Each of the 9 point defects in crystals that contain copper in the table has its distance to the site's neighbours, density of states near the Fermi level and change in volume per atom from a calculation with r2SCAN, run in GPAW 26.7.0.

| crystal | crystal structure | defect | mean distance to neighbours (Å) | DOS within 0.4 eV of the Fermi level (states/eV per atom) | change in volume (%) |
|---|---|---|---|---|---|
| LaCu5 | P6/mmm | 25% Hf | 3.0743 | 0.57 | −3.544 |
| CuS2 | Pa-3 | 12.5% Se | 2.1710 | 0.51 | 2.463 |
| CaCu5 | P6/mmm | 25% Ta | 3.0291 | 0.49 | −3.377 |
| SrCu2Sb2 | P4/nmm | 25% Cd | 2.6685 | 0.39 | −0.017 |
| Li6AlCu | P-6m2 | 5.56% Ag | 2.8045 | 0.34 | −1.806 |
| ZrCuSiAs | P4/nmm | 25% Ni | 2.6979 | 0.32 | −1.181 |
| Cu3Au3Sn2 | Amm2 | 16.7% Ag | 2.9122 | 0.27 | 0.105 |
| Al2CuIr | P4/mmm | 25% Zn | 2.5937 | 0.27 | −0.160 |
| Ga2Cu | P4/mmm | 6.25% Si | 2.6405 | 0.25 | −0.252 |

In general, the change in volume per atom is smaller where the distance to the site's neighbours is larger, though not in every case. Cu3Au3Sn2 with 16.7% Ag and Ga2Cu with 6.25% Si go against the tendency. With 2.9122 Å against 2.6405 Å, the distance to the site's neighbours of Cu3Au3Sn2 with 16.7% Ag is larger, while its change in volume per atom, 0.105 %, is larger than that of Ga2Cu with 6.25% Si, −0.252 %. The largest distance to the site's neighbours belongs to LaCu5 with 25% Hf (3.0743 Å), the smallest distance to the site's neighbours to CuS2 with 12.5% Se (2.1710 Å).